For this report I calculated the band gaps of 10 crystals that contain chlorine with r2SCANh, using VASP, and the results are collected in the table. For the geometry of each crystal I used structures relaxed earlier with PBE. I did not calculate the mean atomic mass, since it can be worked out from the chemical formula alone.

| crystal | band gap (eV) | mean atomic mass (u) |
|---|---|---|
| KTiAsCl2 (P-6m2) | 0.43 | 46.56 |
| KHfAsCl2 (P-6m2) | 1.29 | 72.68 |
| CuAgCl2 (R3m) | 1.49 | 60.58 |
| AlCl3 (R-3c) | 4.59 | 33.33 |
| Rb5ICl4 (P4/mmm) | 5.03 | 69.60 |
| Na4Cl3F (Pm-3m) | 6.60 | 27.16 |
| Na2ClF (P4/mmm) | 6.80 | 25.11 |
| NaLiCl2 (P4/mmm) | 6.91 | 25.21 |
| Na4ClF3 (Pm-3m) | 7.19 | 23.05 |
| Li2ClF (P4/mmm) | 8.11 | 17.08 |

Crystals with a larger band gap mostly have a lower mean atomic mass, though this is a tendency and not a strict rule. I noticed at least one case that does not fit. With 5.03 eV, the band gap of Rb5ICl4 is larger than the 0.43 eV of KTiAsCl2, but the mean atomic mass of Rb5ICl4 is higher, at 69.60 u against 46.56 u. I found the largest band gap for Li2ClF, at 8.11 eV, while the smallest belongs to KTiAsCl2, at 0.43 eV. I split the table into the 4 crystals that contain fluorine and the rest. The first group has a mean band gap of 7.17 eV, the second one of 3.29 eV.